The table below lists the lattice parameter a, lattice parameter b and band gap of 7 crystals of space group Pnma that contain iodine, all calculated with PBE+D3(BJ) in VASP.

```
crystal  a (Å)   b (Å)  band gap (eV)
BaI2      8.81  5.2691            3.3
BiSeI     8.66  4.2089            1.5
SbSeI     8.63  4.1092            1.3
BiSI      8.46  4.1568            1.7
SbSI      8.43  4.0563            1.6
AsSI      8.31  3.8363            1.3
MoAsI     6.32  3.4140            0.0
```

- Of the crystals in the table, BaI2 has the largest lattice parameter b, 5.2691 Å, and MoAsI has the smallest, 3.4140 Å.
- Compare the lattice parameter b with the lattice parameter a: where one is larger, the other is usually larger too.
- Compare BiSI with SbSeI. Although BiSI has the larger lattice parameter b of the two (4.1568 Å against 4.1092 Å), its lattice parameter a of 8.46 Å is smaller than the 8.63 Å of SbSeI.